Computed shear modulus, mean nearest-neighbour distance and longitudinal speed of sound for crystals of four elements

We calculated the shear modulus, mean nearest-neighbour distance and longitudinal speed of sound of 12 crystals of four elements with PET-OMAD-S in UPET. The table collects the results.

```json
[
  {"crystal": "K3NaIn4Te8", "structure": "P422", "shear modulus (GPa)": 10, "mean nearest-neighbour distance (Å)": 3.0124, "longitudinal speed of sound (km/s)": 2.5},
  {"crystal": "Sr2Hf2Pb2Bi", "structure": "Cc", "shear modulus (GPa)": 16, "mean nearest-neighbour distance (Å)": 3.0124, "longitudinal speed of sound (km/s)": 2.7},
  {"crystal": "ZnCd3Te3Se", "structure": "R3m", "shear modulus (GPa)": 16, "mean nearest-neighbour distance (Å)": 2.6140, "longitudinal speed of sound (km/s)": 3.4},
  {"crystal": "LiGaSnS4", "structure": "I-4", "shear modulus (GPa)": 14, "mean nearest-neighbour distance (Å)": 2.3228, "longitudinal speed of sound (km/s)": 3.6},
  {"crystal": "NaLi2AgS2", "structure": "P-4m2", "shear modulus (GPa)": 13, "mean nearest-neighbour distance (Å)": 2.5926, "longitudinal speed of sound (km/s)": 4.4},
  {"crystal": "Ga4SbPN2", "structure": "I-42m", "shear modulus (GPa)": 50, "mean nearest-neighbour distance (Å)": 2.1498, "longitudinal speed of sound (km/s)": 5.4},
  {"crystal": "YScIn4N6", "structure": "Cm", "shear modulus (GPa)": 40, "mean nearest-neighbour distance (Å)": 2.1331, "longitudinal speed of sound (km/s)": 5.5},
  {"crystal": "Al6SbAs4P", "structure": "Cm", "shear modulus (GPa)": 36, "mean nearest-neighbour distance (Å)": 2.4389, "longitudinal speed of sound (km/s)": 5.6},
  {"crystal": "Si4GeSn2C", "structure": "Cm", "shear modulus (GPa)": 43, "mean nearest-neighbour distance (Å)": 2.2018, "longitudinal speed of sound (km/s)": 5.6},
  {"crystal": "Ti2WSi3Ge3", "structure": "C2", "shear modulus (GPa)": 108, "mean nearest-neighbour distance (Å)": 2.5746, "longitudinal speed of sound (km/s)": 6.3},
  {"crystal": "HfNbCN", "structure": "P4/mmm", "shear modulus (GPa)": 154, "mean nearest-neighbour distance (Å)": 2.2299, "longitudinal speed of sound (km/s)": 6.6},
  {"crystal": "HfSi4GeN8", "structure": "R3m", "shear modulus (GPa)": 178, "mean nearest-neighbour distance (Å)": 1.8641, "longitudinal speed of sound (km/s)": 9.1}
]
```

Crystals with a higher longitudinal speed of sound tend to have a higher shear modulus. NaLi2AgS2 runs against this tendency: its longitudinal speed of sound is higher than that of Sr2Hf2Pb2Bi (4.4 km/s vs. 2.7 km/s), but its shear modulus is lower (13 GPa vs. 16 GPa). The shear modulus ranges from 10 GPa for K3NaIn4Te8 to 178 GPa for HfSi4GeN8. The mean shear modulus is 116 GPa for the 3 crystals that contain hafnium and 37 GPa for the others.